Computed basal-plane phonon-limited resistivity at 300 K, electron–phonon coupling constant, basal-plane Drude plasma energy and minimum optical phonon frequency of crystals of three elements

This entry collects basal-plane phonon-limited resistivity at 300 K, electron–phonon coupling constant, basal-plane Drude plasma energy and minimum optical phonon frequency of 7 crystals of three elements, each obtained with PBEsol in the unnamed plane-wave code.

| crystal | basal-plane phonon-limited resistivity at 300 K (μΩ cm) | electron–phonon coupling λ | basal-plane Drude plasma energy (eV) | min. optical phonon at Γ (cm⁻¹) |
|---|---|---|---|---|
| Al2CuPt (P3m1) | 9 | 0.3 | 6.07 | 81 |
| TiTaCu (P4/nmm) | 18 | 0.6 | 5.95 | 101 |
| ZrTaSi (P4/nmm) | 12 | 0.2 | 4.68 | 133 |
| Hf2TiC3 (I4/mmm) | 20 | 0.2 | 3.12 | 137 |
| TiNbAl2 (I4/mmm) | 25 | 0.6 | 4.53 | 162 |
| TiTaMo (P3m1) | 32 | 0.7 | 4.51 | 164 |
| TiWC2 (P-6m2) | 56 | 1.0 | 4.28 | 258 |

The basal-plane phonon-limited resistivity at 300 K tends to follow the minimum optical phonon frequency: a higher minimum optical phonon frequency usually comes with a higher basal-plane phonon-limited resistivity at 300 K. ZrTaSi and TiTaCu go against this tendency: ZrTaSi has the higher minimum optical phonon frequency (133 cm⁻¹ against 101 cm⁻¹), yet its basal-plane phonon-limited resistivity at 300 K is lower (12 μΩ cm against 18 μΩ cm). The minimum optical phonon frequencies span 81 cm⁻¹ (Al2CuPt) to 258 cm⁻¹ (TiWC2).